Each of the 6 crystals of space group P-3m1 that contain bromine in the table has its effective electron mass, effective hole mass and band gap listed, as calculated with PBE in FLEUR MaX-R8.1.

| crystal | electron mass (mₑ) | hole mass (mₑ) | band gap (eV) |
|---|---|---|---|
| Ag3IBr2 | 0.18 | 0.519 | 0.6 |
| Ag3HBr2 | 0.26 | 0.251 | 0.6 |
| KAuBr2 | 0.32 | 1.055 | 0.9 |
| Rb3BrCl2 | 0.36 | 1.565 | 4.4 |
| K3IBr2 | 0.38 | 1.536 | 3.7 |
| KTlBr2 | 0.41 | 1.194 | 3.2 |

The effective hole mass and the band gap tend to rise together: a larger effective hole mass usually comes with a larger band gap.

With PBE, calculated band gaps tend to come out smaller than measured values.